# Computed change in volume per atom and distance to the site's neighbours of point defects in crystals that contain selenium

For 11 point defects in crystals that contain selenium, the table gives the change in volume per atom and distance to the site's neighbours that VASP yields at the PBE+D3(BJ) level.

| crystal | crystal structure | defect | change in volume (%) | mean distance to neighbours (Å) |
|---|---|---|---|---|
| Sn3Se4S2 | P3m1 | 25% Bi | 2.9 | 3.0312 |
| In2SeS | P3m1 | 25% Bi | 1.5 | 2.9966 |
| ZrTiSe2S2 | P3m1 | I-doped, −3% biaxial strain in the (0001) plane, cell of 24 atoms | 2.0 | 2.8966 |
| W2TeSe3 | P3m1 | 16.7% Sb | 1.3 | 2.8477 |
| GaTlSeS | P3m1 | I-doped, cell of 32 atoms | 1.9 | 2.8104 |
| W3MoTe4Se4 | Cm | 25% Sb | -1.0 | 2.7901 |
| Sb2Te2Se | R-3m | As-doped, cell of 35 atoms | -1.3 | 2.7501 |
| TaSnSe2S2 | P3m1 | 12.5% Cl | 1.2 | 2.7239 |
| HfSeS | P-6m2 | As-doped, cell of 24 atoms | 1.1 | 2.6075 |
| W3MoSe6S2 | P3m1 | 16.7% As | -1.3 | 2.5855 |
| Mo4SeS7 | P3m1 | 4.76% As | -0.4 | 2.5312 |

For the 3 crystals that contain molybdenum, the mean change in volume per atom is -0.9 %, while the remaining crystals average 1.3 %. Where the change in volume per atom is larger, the distance to the site's neighbours is usually larger too. An exception is Mo4SeS7 with 4.76% As, whose change in volume per atom of -0.4 % is larger than that of As-doped Sb2Te2Se (-1.3 %), while its distance to the site's neighbours, 2.5312 Å, is smaller than that of As-doped Sb2Te2Se, 2.7501 Å.